The data cover 10 point defects in crystals that contain gallium. Their distance to the site's neighbours and change in volume per atom were computed in VASP at the PBE+D3(BJ) level.

| crystal | crystal structure | defect | mean distance to neighbours (Å) | change in volume (%) |
|---|---|---|---|---|
| GaIn3N4 | P-43m | Cd-doped, cell of 32 atoms | 2.2505 | 2.19 |
| Ga3InS4 | P3m1 | Zn-doped, cell of 32 atoms | 2.3633 | -0.88 |
| Ga8Se5S3 | P3m1 | 4.17% Si | 2.3779 | -0.56 |
| Ga3InSe2S2 | P3m1 | Si-doped, cell of 32 atoms | 2.3856 | -0.85 |
| Ga4TeSe3 | P3m1 | 16.7% As | 2.4218 | -0.65 |
| Ga2Hg2TeSe3 | P3m1 | 12.5% Cd | 2.5660 | -0.10 |
| Al3Ga5Se8 | P3m1 | Sn-doped, cell of 48 atoms | 2.7017 | 0.45 |
| GaIn3Te4 | P3m1 | 16.7% Cd | 2.8072 | -1.93 |
| GaIn3Se3S | P3m1 | 16.7% Sn, −2% biaxial strain in the (0001) plane | 2.8117 | -0.87 |
| GaInSe2 | P-3m1 | 25% Pb, −1.2% biaxial strain in the (0001) plane | 2.8824 | 0.32 |

No clear link between the change in volume per atom and the distance to the site's neighbours appears in these data. The largest change in volume per atom in the table belongs to Cd-doped GaIn3N4, at 2.19 %. The smallest belongs to GaIn3Te4 with 16.7% Cd, at -1.93 %.